## Crystals of three elements: computed mean nearest-neighbour distance and elastic constant C12

Below are the mean nearest-neighbour distance and elastic constant C12 of 10 crystals of three elements. These were computed, not measured. We used MACE-MPA-0 as run in MACE. The mean atomic mass was not a result of the calculations. It followed from the formula.

```
crystal            mean atomic mass (u)  mean nearest-neighbour distance (Å)  C12 (GPa)
Si5Ge5Pb2 (P3m1)                     76                                2.466         40
In2PN (P-4m2)                        69                                2.308         49
Ba3AlO5 (I4/mcm)                     58                                2.217         55
ZnPb6Te7 (R-3m)                     157                                3.206         60
MgCdAg2 (Heusler)                    88                                2.905         62
MgIr4O8 (R3m)                        71                                2.016        122
Si7GeC8 (P3m1)                       23                                1.908        131
NbRu3O8 (R-3)                        44                                2.019        175
Al6CoPt (P-6m2)                      52                                2.460        175
Al2RuB6 (R-3m)                       24                                1.917        241
```

Elastic constant C12 and mean atomic mass tended to move in opposite directions. A higher elastic constant C12 usually came with a lower mean atomic mass. The tendency failed for MgCdAg2 and In2PN. MgCdAg2 had a higher elastic constant C12 (62 GPa against 49 GPa). But its mean atomic mass of 88 u was higher than the 69 u of In2PN. Another case went against the trend. We compared ZnPb6Te7 with Si5Ge5Pb2. The elastic constant C12 was higher for ZnPb6Te7 (60 GPa against 40 GPa). The mean atomic mass of ZnPb6Te7 was higher than that of Si5Ge5Pb2, though (157 u against 76 u). The elastic constant C12 was highest for Al2RuB6 (241 GPa) and lowest for Si5Ge5Pb2 (40 GPa).